### Crystals of space group R3m that contain selenium: lattice parameter a and minimum direct gap

This table holds lattice parameter a and minimum direct gap of 9 crystals of space group R3m that contain selenium. None of it is measured. I calculated everything with PBEsol+D3(BJ) in SIESTA. I took the mean atomic mass from the formula, not from the calculations.

| crystal | a (Å) | minimum direct gap (eV) | mean atomic mass (u) |
|---|---|---|---|
| Ga2TeSe | 3.91 | 0.176 | 87 |
| Mg3BeHg3Se7 | 4.15 | 0.275 | 88 |
| Al2SeS | 3.61 | 2.394 | 41 |
| ZnCdSe2 | 4.12 | 0.848 | 84 |
| AlCdAsSe | 4.09 | 1.324 | 73 |
| Zn7Se3S4 | 3.83 | 1.682 | 59 |
| Zn5Se2S3 | 3.83 | 1.822 | 58 |
| InSe | 4.00 | 0.296 | 97 |
| GaInSe2 | 3.86 | 0.314 | 86 |

- Mg3BeHg3Se7 has the largest lattice parameter a in the table, 4.15 Å. Al2SeS has the smallest, 3.61 Å.
- A larger lattice parameter a tends to go with a higher mean atomic mass, though not in every case.
- One exception: ZnCdSe2 has a larger lattice parameter a than Ga2TeSe, 4.12 Å against 3.91 Å, but its mean atomic mass is lower, 84 u against 87 u.
- Crystals that contain sulfur (3 of them) show a mean lattice parameter a of 3.76 Å. The others show 4.02 Å.